Calculated formation energy and mean nearest-neighbour distance of crystals that contain copper

This table contains the formation energy and mean nearest-neighbour distance of 20 crystals that contain copper. All values were obtained from calculations with PBEsol in VASP.

```
crystal                formation energy (eV/atom)  mean nearest-neighbour distance (Å)
Al4CdCuO8 (F-43m)                          -2.433                                 1.94
TaNbCu2O6 (R-3)                            -2.039                                 1.97
AlGaCu2O4 (P-31m)                          -1.776                                 1.88
Mn4NiCuO8 (F-43m)                          -1.485                                 1.93
ZnCd2CuO4 (Amm2)                           -0.950                                 2.02
Al2CuPt2 (P3m1)                            -0.662                                 2.48
Al4Co2CuPt (P1)                            -0.566                                 2.41
Al7Cu2Ru5 (P4/mmm)                         -0.564                                 2.55
CuRh2S4 (spinel)                           -0.524                                 2.28
SrCu2Sb2 (P4/nmm)                          -0.459                                 2.76
AlCu (C2/m)                                -0.232                                 2.45
In8CoCuPd2 (P422)                          -0.206                                 2.73
Sc2Hf2Cu3Ag (I4mm)                         -0.144                                 2.78
Cu5Pt (P4/mmm)                             -0.040                                 2.50
CoCu2Ag3Sn6 (P-3m1)                        -0.019                                 2.64
TiTaCu6 (Pmm2)                             -0.008                                 2.52
NiCu6 (C2/m)                                0.003                                 2.49
ZnCuAs (half-Heusler)                       0.025                                 2.52
InCu6AuS4 (R-3)                             0.026                                 2.41
In5Cu3Sn3Sb (Amm2)                          0.029                                 2.73
```

Among these crystals, the formation energy is highest for In5Cu3Sn3Sb (0.029 eV/atom) and lowest for Al4CdCuO8 (-2.433 eV/atom). In most cases, a higher formation energy is accompanied by a larger mean nearest-neighbour distance. The tendency does not hold for InCu6AuS4 and SrCu2Sb2. The formation energy is 0.026 eV/atom for InCu6AuS4 and -0.459 eV/atom for SrCu2Sb2, but the mean nearest-neighbour distance of InCu6AuS4, 2.41 Å, is smaller than the 2.76 Å of SrCu2Sb2. A further exception is found for NiCu6 and In8CoCuPd2. Although NiCu6 has the higher formation energy (0.003 eV/atom against -0.206 eV/atom), its mean nearest-neighbour distance of 2.49 Å is smaller than that of In8CoCuPd2, which is 2.73 Å. Separating the 5 crystals that contain oxygen from the remainder gives mean values of the formation energy of -1.737 eV/atom and -0.223 eV/atom, respectively.